# Calculated maximum zone-centre phonon frequency without LO shift and volume per atom of crystals of space group P3m1

For 14 crystals of space group P3m1 we collect here the maximum zone-centre phonon frequency without LO shift and volume per atom, obtained from calculations with PBEsol in VASP 6.6.1.

| crystal | max. phonon at Γ, no LO shift (cm⁻¹) | volume per atom (Å³) |
|---|---|---|
| Zn2CdSeS2 | 333 | 22.07 |
| SrMg2CO | 500 | 15.48 |
| TiMoSi | 421 | 15.54 |
| Al2GaBi3 | 291 | 31.92 |
| MgZn2AsP | 263 | 17.86 |
| Mg5Hg3SeS7 | 388 | 24.05 |
| Hg4SeS3 | 278 | 26.37 |
| BaSrHgAs2 | 149 | 29.97 |
| Si2SnC3 | 865 | 12.13 |
| ZrHfSO | 368 | 14.30 |
| LiSbSe2 | 220 | 28.07 |
| GaBSb2 | 543 | 22.87 |
| Mn2TeS | 293 | 25.05 |
| Zn2Cd2SeS3 | 331 | 22.69 |

The maximum zone-centre phonon frequency without LO shift and the volume per atom broadly run against each other: where the maximum zone-centre phonon frequency without LO shift is higher, the volume per atom is usually smaller. One exception is Mg5Hg3SeS7: its maximum zone-centre phonon frequency without LO shift of 388 cm⁻¹ is higher than that of MgZn2AsP (263 cm⁻¹), but its volume per atom, 24.05 Å³, is larger than the 17.86 Å³ of MgZn2AsP. A useful split is between the 3 crystals that contain mercury and the others. The mean volume per atom is 26.80 Å³ for the former and 20.73 Å³ for the latter. Of the crystals in the table, Al2GaBi3 has the largest volume per atom, at 31.92 Å³, and Si2SnC3 the smallest, at 12.13 Å³.